The table below gives the minimum direct gaps of 17 crystals of two elements, which I calculated with SCAN in VASP. The geometries come from a prior relaxation with rev-vdW-DF2. The mean atomic mass is not a calculated result but follows directly from the formula.

| crystal | structure | mean atomic mass (u) | minimum direct gap (eV) |
|---|---|---|---|
| HfCl4 | P2/c | 64.1 | 4.33 |
| BN | P6_3/mmc | 12.4 | 4.03 |
| MoO3 | P2_1/m | 36.0 | 2.94 |
| MoO3 | Pnma | 36.0 | 2.94 |
| BrF3 | Cmc2_1 | 34.2 | 2.55 |
| IF3 | Cmc2_1 | 46.0 | 2.18 |
| PbO | Pmn2_1 | 111.6 | 2.01 |
| MoS2 | R3m | 53.4 | 1.82 |
| WSe2 | R3m | 113.9 | 1.66 |
| WO2 | R3m | 71.9 | 1.65 |
| WSe2 | P6_3/mmc | 113.9 | 1.59 |
| MoSe2 | R3m | 84.6 | 1.58 |
| MoTe2 | R3m | 117.0 | 1.20 |
| WTe2 | R3m | 146.3 | 1.19 |
| WTe2 | P6_3/mmc | 146.3 | 1.07 |
| SnSe | Pnma | 98.8 | 0.87 |
| FeTe2 | Pnnm | 103.7 | 0.73 |

- The minimum direct gap is largest for HfCl4 and smallest for FeTe2.
- Crystals with a larger minimum direct gap mostly have a lower mean atomic mass.
- HfCl4 goes against this. Its minimum direct gap is larger than that of BrF3 (4.33 eV against 2.55 eV), yet its mean atomic mass is higher (64.1 u against 34.2 u).
- I see the same kind of exception when comparing MoTe2 with FeTe2. The minimum direct gap of MoTe2 is larger, 1.20 eV against 0.73 eV, yet the mean atomic mass of MoTe2 is higher, 117.0 u against 103.7 u for FeTe2.
- Down the group, the minimum direct gap drops steadily: MoS2 1.82 eV, MoSe2 1.58 eV, MoTe2 1.20 eV.